We calculated the c-axis lattice thermal conductivity at 300 K, elastic constant C11 and Debye temperature of 8 crystals of space group I-4m2 with PBEsol, using VASP 6.6.1, and collected the results in this table.

```
crystal	c-axis lattice thermal conductivity at 300 K (W/(m K))	C11 (GPa)	elastic Debye temperature (K)
AlGa2In2Sb5	7.74	85.8	229
Ga2InSb2As	6.94	91.2	240
AlIn2As3	10.86	107.9	272
Zn2CdSeS2	10.22	109.8	272
GaIn2AsP2	12.68	119.9	302
Ga2InN3	56.65	304.4	508
TiSiO4	22.73	393.0	762
AlB2N3	133.84	674.4	1362
```

The Debye temperature and the elastic constant C11 mostly move together, so a higher Debye temperature usually means a higher elastic constant C11. The 5 crystals that contain indium have a mean Debye temperature of 310 K, the others one of 799 K.